**Results for crystals of space group R-3c: linear thermal expansion coefficient at 300 K and lattice parameter a**

Listed below are 11 crystals of space group R-3c together with their linear thermal expansion coefficient at 300 K and lattice parameter a. These values were obtained from PBEsol calculations in Quantum ESPRESSO 7.5.

| crystal | linear thermal expansion at 300 K (×10⁻⁶/K) | a (Å) |
|---|---|---|
| Ga2O3 | 6.9 | 5.00 |
| AlH3 | 9.0 | 4.34 |
| CdCO3 | 8.3 | 4.95 |
| In2O3 | 6.2 | 5.50 |
| La2O3 | 7.6 | 6.21 |
| NaNO3 | 39.4 | 5.11 |
| GaF3 | 20.3 | 4.98 |
| Al2O3 | 5.7 | 4.78 |
| MgCO3 | 11.1 | 4.65 |
| LiNO3 | 39.2 | 4.68 |
| AlF3 | 21.4 | 4.98 |

Comparing lattice parameter a with linear thermal expansion coefficient at 300 K across the table does not reveal a consistent trend. The linear thermal expansion coefficient at 300 K ranges from 5.7 ×10⁻⁶/K for Al2O3 to 39.4 ×10⁻⁶/K for NaNO3. Ga2O3 and AlF3 have almost equal lattice parameters a, 5.00 Å and 4.98 Å. Their linear thermal expansion coefficients at 300 K, however, are clearly different: 6.9 ×10⁻⁶/K and 21.4 ×10⁻⁶/K.